We calculated the shear modulus, band gap and minimum optical phonon frequency for 10 crystals that contain germanium with PBEsol in VASP. The results are given in the table.

| crystal | structure | shear modulus (GPa) | band gap (eV) | min. optical phonon at Γ (cm⁻¹) |
|---|---|---|---|---|
| GeSiC2 | P-4m2 | 167.7 | 1.38 | 282.2 |
| SiGe2SnO8 | C2/m | 132.0 | 1.83 | 155.3 |
| GeSnO4 | I4_1md | 94.7 | 1.04 | 120.0 |
| NbRhGe | half-Heusler | 74.8 | 0.64 | 202.9 |
| Ti2Pt2SiGe | R3m | 69.2 | 0.89 | 90.2 |
| Ni3Ge2 | P-6m2 | 63.4 | 0.00 | 95.3 |
| Li2ZnGeO4 | C2/m | 57.6 | 2.60 | 150.9 |
| CdGeN2 | P3m1 | 48.3 | 0.00 | 82.2 |
| Ge2PbTe3 | P-3m1 | 38.3 | 0.35 | -36.0 |
| GeO2 | P1 | 8.7 | 3.62 | 22.4 |

When the crystals were compared by minimum optical phonon frequency and by shear modulus, a higher minimum optical phonon frequency was mostly matched by a higher shear modulus. This did not hold for Li2ZnGeO4 and Ti2Pt2SiGe. Although the minimum optical phonon frequency was higher for Li2ZnGeO4 (150.9 cm⁻¹) than for Ti2Pt2SiGe (90.2 cm⁻¹), the shear modulus of Li2ZnGeO4 (57.6 GPa) was lower than that of Ti2Pt2SiGe (69.2 GPa). Of all entries, GeSiC2 had the highest shear modulus (167.7 GPa) and GeO2 the lowest shear modulus (8.7 GPa). A negative number in the phonon table did not mean a frequency below zero. It stood for an imaginary frequency, which told us that this form of the structure was not stable.